Crystals of space group Cm: formation energy, mean nearest-neighbour distance, effective hole mass and effective electron mass

The table lists 17 crystals of space group Cm. For each, it gives the formation energy, mean nearest-neighbour distance, effective hole mass and effective electron mass. All values were calculated with r2SCAN in VASP.

```
crystal         formation energy (eV/atom)  mean nearest-neighbour distance (Å)  hole mass (mₑ)  electron mass (mₑ)
Ge5SnC6                               0.42                               1.9858           0.353               0.321
Ge3Sb2Te3Se3                         -0.10                               2.6766           0.223               0.189
Al3Sb2As                             -0.35                               2.5511           0.220               0.136
In4As3P                              -0.38                               2.5997           0.076               0.027
Al3GaIn2Sb2As4                       -0.40                               2.5187           0.148               0.072
Al5Ga3Sb3As5                         -0.41                               2.5044           0.178               0.081
AlGaIn8As10                          -0.41                               2.5677           0.065               0.024
AlGaIn2As4                           -0.46                               2.5016           0.115               0.051
AlInAs2                              -0.49                               2.4976           0.210               0.086
AlGa4As5                             -0.49                               2.4533           0.150               0.069
Zn7Hg2Te6S3                          -0.52                               2.5151           0.198               0.111
Zn2Cd3HgS6                           -0.73                               2.4224           0.400               0.150
AlGa7N8                              -0.80                               1.9327           0.571               0.200
Zn3Cd2SeS4                           -0.87                               2.3875           0.377               0.162
CaMg2CdO4                            -2.44                               2.0249           2.541               0.346
ZrSi4Ge2SnO16                        -2.50                               1.8307           1.525               0.489
Hf2Si2SO7                            -3.08                               1.7405           1.520               1.591
```

- Ge5SnC6 has the highest formation energy in the table, at 0.42 eV/atom. Hf2Si2SO7 has the lowest, at -3.08 eV/atom.
- A higher formation energy mostly goes with a larger mean nearest-neighbour distance. The link is not strict.
- An exception is Ge5SnC6 compared with Zn7Hg2Te6S3. Its formation energy is higher: 0.42 eV/atom versus -0.52 eV/atom. Its mean nearest-neighbour distance is smaller: 1.9858 Å versus 2.5151 Å.